For 19 crystals of space group Pmm2, mean nearest-neighbour distance, density and formation energy were calculated with rSCAN using VASP and are tabulated below. The mean atomic mass is not calculated but follows from the formula.

\begin{tabular}{lrrrr}
\hline
crystal & mean nearest-neighbour distance (Å) & density (g/cm³) & formation energy (eV/atom) & mean atomic mass (u) \\
\hline
Ba2ScNbO6 & 2.1468 & 6.0 & -3.4210 & 51 \\
Sr2ScNbO6 & 2.1034 & 5.1 & -3.4043 & 41 \\
Ca2ScNbO6 & 2.0154 & 4.0 & -3.3301 & 31 \\
HfTiPb2O6 & 2.0366 & 9.2 & -2.7445 & 74 \\
TiMoN2 & 2.1429 & 7.3 & -1.2841 & 43 \\
TiWN2 & 2.1465 & 11.0 & -1.2275 & 65 \\
ZrTi2NbSi8 & 2.5162 & 4.7 & -0.5335 & 42 \\
ZrTi2TaSi8 & 2.5144 & 5.5 & -0.4996 & 49 \\
ZrTi2VSi8 & 2.4966 & 4.4 & -0.4943 & 39 \\
NiIrSi2 & 2.3519 & 10.2 & -0.4773 & 77 \\
TiVSiGe & 2.5858 & 5.7 & -0.3261 & 50 \\
Ag3Pd3Sn2 & 2.8238 & 10.6 & -0.2263 & 110 \\
AlGaBiAs & 2.5634 & 5.8 & -0.2032 & 95 \\
AlGaBiP & 2.4987 & 5.4 & -0.1943 & 84 \\
CrFeAuPt & 2.6695 & 13.9 & -0.1692 & 125 \\
AlAsPN & 2.0807 & 3.9 & -0.1691 & 37 \\
AlGaBiN & 2.1618 & 6.8 & -0.1335 & 80 \\
AlGaBiSb & 2.7016 & 5.8 & -0.1168 & 107 \\
Si3GeSn4 & 2.5750 & 4.8 & 0.1410 & 79 \\
\hline
\end{tabular}

The density ranges from 3.9 g/cm³ for AlAsPN to 13.9 g/cm³ for CrFeAuPt. In most cases a crystal with a higher mean atomic mass also has a higher density.

The trend does not hold for AlGaBiP and TiMoN2. AlGaBiP has the higher mean atomic mass, 84 u against 43 u, but its density is lower, 5.4 g/cm³ against 7.3 g/cm³. Despite heavier atoms, AlGaBiP is less dense than TiMoN2. Each atom of AlGaBiP takes up 25.8 Å³, each of TiMoN2 9.8 Å³, and this explains the difference.

Calculations of this kind cannot tell whether each crystal can be made, and some of them exist only on paper.